**Results for crystals of space group Pmm2 that contain oxygen: band gap and mean nearest-neighbour distance**

The table lists band gap and mean nearest-neighbour distance for 13 crystals of space group Pmm2 that contain oxygen, calculated with vdW-DF-cx in SIESTA 5.4.2.

```
crystal     band gap (eV)  mean nearest-neighbour distance (Å)
ZrTiSi2O8            3.62                                 1.74
HfSnPb2O6            2.11                                 2.15
TiCdCl2O2            2.07                                 2.16
Ca3ZnO4              1.97                                 2.17
TiZnCl2O2            1.96                                 2.10
BaSrTi2O6            1.81                                 2.09
HfMnBr2O2            1.72                                 2.25
CaTiCl2O2            1.37                                 2.19
ZrSn2Pb3O9           1.37                                 2.15
ZrHfSe2O2            0.75                                 2.23
TaPb2SbO6            0.63                                 2.08
ZnCd3O4              0.00                                 2.14
ZnCu3O4              0.00                                 1.98
```

Sorting the entries by mean nearest-neighbour distance does not produce any recognizable order in band gap. A close match in mean nearest-neighbour distance between TiCdCl2O2 and ZnCd3O4 (2.16 Å, 2.14 Å) is accompanied by a clear difference in band gap (2.07 eV, 0.00 eV). Of all entries, HfMnBr2O2 has the largest mean nearest-neighbour distance, 2.25 Å, and ZrTiSi2O8 the smallest, 1.74 Å.